## Silver-doped crystals that contain magnesium: distance to the site's neighbours and substitution energy

Here are the distance to the site's neighbours and substitution energy for 9 silver-doped crystals that contain magnesium. All values were calculated with SevenNet-0, using SevenNet.

```
crystal  crystal structure                      defect  mean distance to neighbours (Å)  substitution energy (eV)
Mg4ZnO5               R-3m  Ag-doped, cell of 40 atoms                           2.2916                       5.8
Mg3MoN4             Pmn2_1  Ag-doped, cell of 32 atoms                           2.3426                       3.6
MgCuO2              P2_1/m  Ag-doped, cell of 32 atoms                           2.3796                       1.0
MgZnSe2                R3m  Ag-doped, cell of 28 atoms                           2.6726                       1.4
MgNi             CsCl type  Ag-doped, cell of 32 atoms                           2.7541                      -0.1
MgPt5P              P4/mmm  Ag-doped, cell of 28 atoms                           2.8618                       2.7
LiMg7                P-6m2  Ag-doped, cell of 24 atoms                           3.0804                      -0.4
Mg6AlSn              P-6m2  Ag-doped, cell of 24 atoms                           3.0884                      -0.2
Mg                     hcp  Ag-doped, cell of 36 atoms                           3.1158                      -0.3
```

There is a general tendency for the substitution energy to fall as the distance to the site's neighbours rises, though not in every case. Compare Ag-doped MgPt5P and Ag-doped MgCuO2: the distance to the site's neighbours is larger for Ag-doped MgPt5P (2.8618 Å, against 2.3796 Å), but the substitution energy is higher (2.7 eV, against 1.0 eV). The defects are neutral, and their energies are for atoms exchanged with the pure elements.